The mean nearest-neighbour distance, formation energy and minimum direct gap of crystals that contain germanium compared

For this exercise we take 16 crystals that contain germanium and tabulate their mean nearest-neighbour distance, formation energy and minimum direct gap, values that were calculated with r2SCAN using the unnamed plane-wave code. The mean atomic mass in the table is not a result of the calculations but follows directly from the formula.

| crystal | structure | mean atomic mass (u) | mean nearest-neighbour distance (Å) | formation energy (eV/atom) | minimum direct gap (eV) |
|---|---|---|---|---|---|
| Si3GeO8 | P312 | 23.74 | 1.618 | -2.68 | 5.444 |
| Ge2CO6 | C222 | 28.14 | 1.534 | -1.35 | 4.265 |
| GeO2 | P6_422 | 34.88 | 1.728 | -1.68 | 4.104 |
| Si3Ge3N8 | P-6 | 29.59 | 1.761 | -0.71 | 3.797 |
| GeSnO4 | C2/m | 42.56 | 1.779 | -1.53 | 2.905 |
| ZrGeO3 | P4mm | 42.37 | 2.048 | -2.38 | 2.543 |
| MgGePN | P3m1 | 35.48 | 2.016 | -0.49 | 2.435 |
| HfGeO3 | cubic perovskite | 59.82 | 2.209 | -2.22 | 2.137 |
| BeAg2GeS4 | I-4 | 53.20 | 2.241 | -0.55 | 1.963 |
| SiGe3Sn2N8 | Cm | 42.53 | 1.944 | -0.09 | 1.612 |
| ZnCdGe2P4 | I-4 | 55.87 | 2.364 | -0.22 | 1.422 |
| SiGe | Pmma | 50.36 | 2.386 | 0.01 | 0.799 |
| Lu2GeTe | I-42d | 137.54 | 2.778 | -0.72 | 0.665 |
| Zr3GeO8 | P4/mmm | 39.52 | 2.165 | -2.97 | 0.621 |
| Cs2RbGe3I9 | P-3m1 | 114.09 | 3.210 | -1.04 | 0.575 |
| Ge3Sn3P8 | R3 | 58.70 | 2.395 | 0.19 | 0.296 |

Broadly speaking, the crystals with a higher mean atomic mass are also those with a larger mean nearest-neighbour distance, though the link is a tendency rather than a rule. GeSnO4 and Zr3GeO8 go against this tendency. GeSnO4 has the higher mean atomic mass (42.56 u against 39.52 u), yet its mean nearest-neighbour distance is smaller: 1.779 Å against 2.165 Å. The mean nearest-neighbour distance is largest for Cs2RbGe3I9, at 3.210 Å, and smallest for Ge2CO6, at 1.534 Å.